### Outward shift of the neighbours, defect formation energy and maximum shift of a host atom across point defects in crystals that contain selenium

The table below lists the outward shift of the neighbours, defect formation energy and maximum shift of a host atom of 10 point defects in crystals that contain selenium. All values were calculated with PET-MAD-S 1.6 in UPET 0.3.1.

```
crystal      crystal structure                                                    defect  mean outward shift of neighbours (Å)  defect formation energy (eV)  max. shift of a host atom (Å)
LuYSe2F2                  R-3m                              Lu vacancy, cell of 23 atoms                                 0.037                         8.472                           0.08
Zn4Te2SeS                P-42m                        S-on-Se antisite, cell of 32 atoms                                −0.087                        −0.134                           0.09
CdPb3Se3S                  R3m                        Pb-on-S antisite, cell of 32 atoms                                 0.062                         3.070                           0.15
Bi5SbTe8Se                   –  Bi-on-Te antisite (site 2 of 8), sheet, cell of 30 atoms                                −0.110                         0.662                           0.17
Ag4Bi4Se7S                 R3m       Ag vacancy (next to 1 S and 5 Se), cell of 31 atoms                                 0.057                         0.019                           0.24
Li2Mg3As2Se             P4/mmm                Mg vacancy (6-fold site), cell of 31 atoms                                 0.125                         2.422                           0.26
Sb2TeSe2                     –         Se vacancy (6-fold site), sheet, cell of 34 atoms                                 0.015                         1.402                           0.26
Hg2SeS                    P3m1                              Se vacancy, cell of 35 atoms                                 0.549                         1.926                           0.56
InCuSe2                  I-42d                              Se vacancy, cell of 31 atoms                                 0.053                         2.211                           0.61
Zn2SeS                   P-4m2                              Se vacancy, cell of 31 atoms                                −0.190                         3.919                           0.72
```

There is no discernible relation between the defect formation energy and the maximum shift of a host atom in these data. Each defect is neutral. The atoms added or removed are exchanged with the pure elements, and the energies refer to this.